# Calculated degree of spin polarisation near the Fermi level, net spin moment per atom and density of states near the Fermi level of crystals of three elements

This table covers 9 crystals of three elements. For each crystal it gives the degree of spin polarisation near the Fermi level, net spin moment per atom and density of states near the Fermi level. The values come from calculations with PBE+rVV10L, run in VASP 6.6.1.

| crystal | structure | degree of spin polarisation (%) | net moment per atom (μB) | DOS within 0.2 eV of the Fermi level (states/eV per atom) |
|---|---|---|---|---|
| Mn2FePt | P4/mmm | 51 | 1.764 | 0.9 |
| V3Ge4Sn | P-43m | 89 | 0.358 | 1.0 |
| VWSi | half-Heusler | 10 | 0.337 | 0.8 |
| VMoSi | half-Heusler | 3 | 0.353 | 0.7 |
| Mn2FeCo | P4/mmm | 80 | 1.764 | 1.0 |
| Hf2CrN3 | P-3m1 | 11 | 0.319 | 0.3 |
| Co6NiPt | P4/mmm | 72 | 1.396 | 1.1 |
| Mn2FeNi | P4/mmm | 36 | 1.896 | 0.9 |
| HfMoSe4 | P4/mmm | 25 | 0.326 | 0.5 |

The net spin moment per atom ranges from 0.319 μB for Hf2CrN3 to 1.896 μB for Mn2FeNi. As a rule, a larger net spin moment per atom goes with a higher density of states near the Fermi level in this table. Mn2FeNi and Co6NiPt form an exception. Mn2FeNi has the larger net spin moment per atom of the two, with 1.896 μB against 1.396 μB. Its density of states near the Fermi level, however, is lower, with 0.9 states/eV per atom against 1.1 states/eV per atom.